### Table of ionisation energy and minimum direct gap for films that contain arsenic

The table below lists the ionisation energy and minimum direct gap of 10 films that contain arsenic. All values were calculated with PBE in SIESTA 5.4.2. All structures were first relaxed with PBEsol. Only then were the listed properties calculated, with a different method.

```json
[
  {"crystal": "Al3SbAs2(11-20)", "crystal structure": "P3m1", "film": "4.1 Å", "ionisation energy (eV)": 5.3, "minimum direct gap (eV)": 2.0},
  {"crystal": "In3As2P(11-20)", "crystal structure": "P3m1", "film": "4.3 Å", "ionisation energy (eV)": 5.1, "minimum direct gap (eV)": 1.9},
  {"crystal": "GaInAs2(11-20)", "crystal structure": "R3m", "film": "4.2 Å", "ionisation energy (eV)": 5.1, "minimum direct gap (eV)": 1.9},
  {"crystal": "LiBeAs(100)", "crystal structure": "P4/nmm", "film": "3.7 Å", "ionisation energy (eV)": 4.0, "minimum direct gap (eV)": 1.8},
  {"crystal": "Al6SbAs5(10-10)", "crystal structure": "P31m", "film": "18.3 Å", "ionisation energy (eV)": 5.0, "minimum direct gap (eV)": 1.5},
  {"crystal": "Li2AlCuAs2(11-20)", "crystal structure": "R3m", "film": "4.1 Å", "ionisation energy (eV)": 3.8, "minimum direct gap (eV)": 1.3},
  {"crystal": "AlGaIn2As3P(010)", "crystal structure": "Cm", "film": "10.3 Å", "ionisation energy (eV)": 5.0, "minimum direct gap (eV)": 1.2},
  {"crystal": "Ga2SbAs(11-20)", "crystal structure": "R3m", "film": "8.3 Å", "ionisation energy (eV)": 4.6, "minimum direct gap (eV)": 1.1},
  {"crystal": "Cd4As2S(11-20)", "crystal structure": "P3m1", "film": "8.9 Å", "ionisation energy (eV)": 5.1, "minimum direct gap (eV)": 1.0},
  {"crystal": "AlGa3AsP3(11-20)", "crystal structure": "R3m", "film": "5.8 Å", "ionisation energy (eV)": 5.3, "minimum direct gap (eV)": 0.5}
]
```

Knowing the ionisation energy of a crystal here tells one little about its minimum direct gap.